### Crystals that contain germanium: bulk modulus, minimum optical phonon frequency and density

Calculations with PBE in SIESTA 5.4.2 give the bulk modulus, minimum optical phonon frequency and density of the 16 crystals that contain germanium shown in the table.

<table>
<tr><th>crystal</th><th>bulk modulus (GPa)</th><th>min. optical phonon at Γ (cm⁻¹)</th><th>density (g/cm³)</th></tr>
<tr><td>HfPtGe (half-Heusler)</td><td>156.6</td><td>166.96</td><td>12.51</td></tr>
<tr><td>WSiGe (I4mm)</td><td>189.2</td><td>167.93</td><td>10.72</td></tr>
<tr><td>HfNiGe (half-Heusler)</td><td>169.0</td><td>199.08</td><td>10.21</td></tr>
<tr><td>NiPtSiGe (Pmn2_1)</td><td>143.4</td><td>63.42</td><td>9.95</td></tr>
<tr><td>ZnPtGe2 (P-3m1)</td><td>81.7</td><td>62.24</td><td>8.97</td></tr>
<tr><td>Cd7Ge (P4/mmm)</td><td>59.1</td><td>43.18</td><td>8.19</td></tr>
<tr><td>ZnGeN2 (R-3m)</td><td>195.1</td><td>116.80</td><td>6.91</td></tr>
<tr><td>Ni4Si3Ge (R3)</td><td>161.4</td><td>102.92</td><td>6.73</td></tr>
<tr><td>MgGeN2 (R-3m)</td><td>176.6</td><td>215.41</td><td>5.20</td></tr>
<tr><td>Cu2GeO4 (I-42m)</td><td>88.4</td><td>98.30</td><td>5.05</td></tr>
<tr><td>Ge2SeS (R-3m)</td><td>56.0</td><td>−116.50</td><td>4.85</td></tr>
<tr><td>CaCdGeSe3 (P-6)</td><td>41.5</td><td>−165.69</td><td>4.61</td></tr>
<tr><td>SiGe (NiAs type)</td><td>74.7</td><td>119.87</td><td>4.47</td></tr>
<tr><td>MgGeSbN (P3m1)</td><td>49.4</td><td>106.16</td><td>4.44</td></tr>
<tr><td>Sc3GeSn (Pm-3m)</td><td>64.4</td><td>37.30</td><td>4.27</td></tr>
<tr><td>MgGeN2 (R3m)</td><td>123.6</td><td>149.00</td><td>4.13</td></tr>
</table>

Bulk modulus and minimum optical phonon frequency tend to rise together, a higher bulk modulus mostly going with a higher minimum optical phonon frequency. Although the bulk modulus of NiPtSiGe is higher than that of SiGe (143.4 GPa against 74.7 GPa), its minimum optical phonon frequency is lower (63.42 cm⁻¹ against 119.87 cm⁻¹). The bulk modulus averages 157.9 GPa among the 3 crystals that contain nickel and 104.3 GPa among the rest.

In the table, negative phonon frequencies denote imaginary frequencies, which indicate that the structure is not stable in this form.